Below are the distance to the site's neighbours and change in volume per atom of 19 germanium-doped crystals that contain antimony. The values come from MACE-MPA-0+D3(BJ) calculations done in MACE 0.3.16, not from measurement.

```
crystal        crystal structure                      defect  mean distance to neighbours (Å)  change in volume (%)
Al4SbAs2P                   P3m1  Ge-doped, cell of 32 atoms                             2.47                   1.4
ScSbTe2Se                     Cm  Ge-doped, cell of 30 atoms                             3.21                   1.2
AlGa2SbP2                   P3m1  Ge-doped, cell of 24 atoms                             2.42                   0.9
CuSbS2                      Pnma  Ge-doped, cell of 32 atoms                             2.49                   0.6
SbPO4                     P2_1/m  Ge-doped, cell of 24 atoms                             1.76                   0.4
AlGaIn2Sb4                 P-4m2  Ge-doped, cell of 32 atoms                             2.71                   0.4
Al2Ga4InSb7                   Cm  Ge-doped, cell of 28 atoms                             2.70                   0.2
Al3Ga2Sb5                    R3m  Ge-doped, cell of 30 atoms                             2.68                   0.1
Bi2Sb2Te5S                    Cm  Ge-doped, cell of 30 atoms                             3.07                  -0.6
PbBi2Sb2Te7                 P3m1  Ge-doped, cell of 36 atoms                             3.08                  -0.6
AlSb                 zinc blende  Ge-doped, cell of 32 atoms                             2.49                  -0.8
Sb2TeSeS                    P2/m  Ge-doped, cell of 40 atoms                             2.85                  -1.0
Al3SbAs2                    P3m1  Ge-doped, cell of 24 atoms                             2.45                  -1.2
Sb2Te2S                       P1  Ge-doped, cell of 30 atoms                             2.48                  -1.2
GaAlSb2                      R3m  Ge-doped, cell of 28 atoms                             2.48                  -1.2
AlGa3In2SbAs5                 Cm  Ge-doped, cell of 36 atoms                             2.54                  -1.3
AlGaBiSb                     R3m  Ge-doped, cell of 28 atoms                             2.48                  -1.3
BiSb3Te3S3                   R3m  Ge-doped, cell of 30 atoms                             2.61                  -1.5
Sb2S3                       C2/m  Ge-doped, cell of 30 atoms                             2.43                  -2.7
```

Of all entries, Ge-doped Al4SbAs2P has the largest change in volume per atom (1.4 %), while Ge-doped Sb2S3 has the smallest (-2.7 %). Sorting by the distance to the site's neighbours does not put the change in volume per atom in any recognisable order here.

With 2.47 Å and 2.45 Å, Ge-doped Al4SbAs2P and Ge-doped Al3SbAs2 are nearly equal in distance to the site's neighbours, yet the change in volume per atom is 1.4 % for Ge-doped Al4SbAs2P and -1.2 % for Ge-doped Al3SbAs2. For the 3 entries that contain phosphorus, the change in volume per atom averages 0.9 %. The remaining entries average -0.7 %.